## Computed density, band gap and mean nearest-neighbour distance across crystals of space group Pmc2_1

Here are density, band gap and mean nearest-neighbour distance for 8 crystals of space group Pmc2_1. Every value was calculated with LDA, using CP2K.

```
crystal    density (g/cm³)  band gap (eV)  mean nearest-neighbour distance (Å)
GaAlN2                 4.8            3.2                                 1.89
MnNiSeS                5.7            0.0                                 2.19
GaAlAs2                4.6            1.0                                 2.43
Sb2AsI2Cl              5.6            0.4                                 2.84
Sb2PI2Cl               5.4            0.4                                 2.79
Ti2SeS                 5.6            0.0                                 2.42
FeNiB2                 7.6            0.0                                 1.93
Ge2SeS                 5.2            0.4                                 2.47
```

For GaAlN2 the mean nearest-neighbour distance is 1.89 Å, the smallest in the set, whereas Sb2AsI2Cl reaches 2.84 Å, the largest. In this table, density and mean nearest-neighbour distance don't appear to be related in any clear way.

Keep in mind that LDA tends to give band gaps smaller than the measured values. Volumes calculated with LDA typically run slightly small, which pushes the densities slightly high.